# Films with (110) faces compared by minimum direct gap, electron affinity and ionisation energy

For 17 films with (110) faces, the minimum direct gap, electron affinity and ionisation energy below were calculated with SCAN in VASP. The structures were relaxed beforehand with r2SCAN.

| crystal | crystal structure | film | minimum direct gap (eV) | electron affinity (eV) | ionisation energy (eV) |
|---|---|---|---|---|---|
| AlSb(110) | zinc blende | 8.8 Å | 1.5 | 4.1 | 5.087 |
| SrCl2(110) | fluorite | 7.3 Å | 5.1 | 1.2 | 6.271 |
| YN(110) | rock salt | 10.3 Å | 1.0 | 2.0 | 2.966 |
| TlCuSe2(110) | I-42d | 8.3 Å | 0.3 | 4.8 | 5.062 |
| SrTe(110) | rock salt | 11.9 Å | 1.8 | 2.4 | 4.199 |
| SrS(110) | rock salt | 12.7 Å | 2.7 | 1.7 | 4.293 |
| Mg2C(110) | antifluorite | 11.5 Å | 0.7 | 3.4 | 4.096 |
| SiO2(110) | C222_1 | 8.8 Å | 3.3 | 4.0 | 7.340 |
| CdS(110) | zinc blende | 8.2 Å | 2.0 | 4.2 | 6.286 |
| HgSe(110) | zinc blende | 4.3 Å | 1.2 | 4.3 | 5.521 |
| SiGeO4(110) | C222_1 | 15.0 Å | 5.0 | 3.7 | 8.636 |
| TiO2(110) | rutile | 13.0 Å | 2.4 | 5.3 | 7.752 |
| ZrCoBi(110) | half-Heusler | 11.0 Å | 0.3 | 3.9 | 4.128 |
| AlP(110) | zinc blende | 5.8 Å | 0.8 | 5.1 | 5.775 |
| InAgSe2(110) | I-42d | 6.4 Å | 1.7 | 4.2 | 5.892 |
| GeO2(110) | I-42d | 7.2 Å | 2.8 | 5.6 | 8.438 |
| GaAs(110) | zinc blende | 4.0 Å | 2.0 | 3.6 | 5.402 |

The ionisation energy ranges from 2.966 eV for YN(110) to 8.636 eV for SiGeO4(110). The minimum direct gap tends to be larger where the ionisation energy is higher. One exception: AlP(110) has a higher ionisation energy than SrTe(110) (5.775 eV against 4.199 eV), while its minimum direct gap is smaller (0.8 eV against 1.8 eV). SrCl2(110) and CdS(110) have nearly the same ionisation energy (6.271 eV and 6.286 eV) but clearly different minimum direct gap: 5.1 eV against 2.0 eV. Mean ionisation energy: 8.041 eV for the 4 crystals that contain oxygen, 4.998 eV for the rest.